Computed elastic constant C13, lattice parameter c, Poisson's ratio and elastic constant C33, crystals of space group R-3c

This table holds the elastic constant C13, lattice parameter c, Poisson's ratio and elastic constant C33 of 8 crystals of space group R-3c, calculated with SevenNet-0 in SevenNet.

\begin{tabular}{lrrrr}
\hline
crystal & C13 (GPa) & c (Å) & Poisson's ratio & C33 (GPa) \\
\hline
Ni2O3 & 103 & 13.56 & 0.400 & 216 \\
Tl2O3 & 77 & 15.26 & 0.372 & 120 \\
LaAlO3 & 95 & 13.18 & 0.345 & 331 \\
AlInO3 & 84 & 13.04 & 0.344 & 255 \\
Ga2O3 & 124 & 13.62 & 0.332 & 312 \\
ScInO3 & 86 & 14.25 & 0.332 & 170 \\
TiZnO3 & 130 & 13.65 & 0.317 & 245 \\
Ca4HfO6 & 47 & 11.49 & 0.310 & 228 \\
\hline
\end{tabular}

The lattice parameter c and the Poisson's ratio do not appear to be related in any clear way here. I get the highest Poisson's ratio for Ni2O3, at 0.400, and the lowest Poisson's ratio for Ca4HfO6, at 0.310. For Ni2O3 I get a lattice parameter c of 13.56 Å and for TiZnO3 one of 13.65 Å, so nearly the same. Their Poisson's ratios, 0.400 and 0.317, are clearly apart.